For 6 crystals of space group Cmmm, the band gap and effective hole mass given here were obtained from PBEsol calculations carried out with GPAW. Each structure entered these calculations after a prior relaxation with PBE.

| crystal | band gap (eV) | hole mass (mₑ) |
|---|---|---|
| ZrHfO4 | 3.515 | 2.006 |
| YTaO4 | 2.448 | 2.309 |
| HfTi3O8 | 1.923 | 2.686 |
| TiSiO4 | 0.906 | 1.851 |
| Mg5ZnSe6 | 0.580 | 0.491 |
| Ge3SnO8 | 0.548 | 1.408 |

Among the entries, ZrHfO4 has the largest band gap at 3.515 eV, while Ge3SnO8 has the smallest, at 0.548 eV. The band gap and the effective hole mass tend to rise together: where the band gap is larger, the effective hole mass is mostly larger too. This is not without exceptions. ZrHfO4, whose band gap of 3.515 eV is larger than that of HfTi3O8 (1.923 eV), has an effective hole mass of 2.006 mₑ, which is smaller than the 2.686 mₑ of HfTi3O8.

With PBEsol, calculated band gaps tend to fall below the measured values.